## Point defects in crystals that contain zinc: outward shift of the neighbours, gap between filled and empty levels and maximum shift of a host atom

Below are 9 point defects in crystals that contain zinc. For each, the table gives outward shift of the neighbours, gap between filled and empty levels and maximum shift of a host atom as calculated with PBEsol in the unnamed plane-wave code.

| crystal | crystal structure | defect | mean outward shift of neighbours (Å) | gap between filled and empty levels (eV) | max. shift of a host atom (Å) |
|---|---|---|---|---|---|
| MgZnCd2S4 | P3m1 | S vacancy (next to 3 Cd and 1 Zn), cell of 31 atoms | −0.24 | 1.49 | 0.48 |
| ZnCd5Te5S | P3m1 | Cd vacancy (site 3 of 5), cell of 35 atoms | −0.29 | 0.00 | 0.34 |
| MgZn2O3 | I-4m2 | Mg-on-Zn antisite, −2.4% biaxial strain in the (001) plane, cell of 30 atoms | −0.01 | 1.53 | 0.02 |
| Zn2SeS | P3m1 | S-on-Se antisite (site 1 of 2), cell of 32 atoms | −0.08 | 1.47 | 0.09 |
| MgZnHgTe3 | P3m1 | Hg-on-Zn antisite, cell of 24 atoms | 0.13 | 0.26 | 0.14 |
| MgZnO2 | R-3m | O vacancy, cell of 63 atoms | −0.05 | 1.83 | 0.20 |
| ZnCdTe2 | P-4m2 | Te vacancy, cell of 31 atoms | −0.11 | 1.32 | 0.85 |
| MgZn6Te7 | R3m | Zn vacancy (site 5 of 6), cell of 41 atoms | −0.19 | 0.00 | 0.22 |
| Zn4TeSe3 | R3m | Zn vacancy (site 4 of 4), cell of 31 atoms | −0.16 | 0.00 | 0.30 |

The outward shift of the neighbours mostly runs against the maximum shift of a host atom. A larger maximum shift of a host atom tends to mean a smaller outward shift of the neighbours. An example that breaks the trend is the Te vacancy in ZnCdTe2, whose maximum shift of a host atom of 0.85 Å is larger than the 0.34 Å of the Cd vacancy in ZnCd5Te5S, but whose outward shift of the neighbours of −0.11 Å is larger than the −0.29 Å of the Cd vacancy in ZnCd5Te5S. Crystals that contain cadmium number 3. On average their outward shift of the neighbours is −0.21 Å. For the remaining crystals it is −0.06 Å.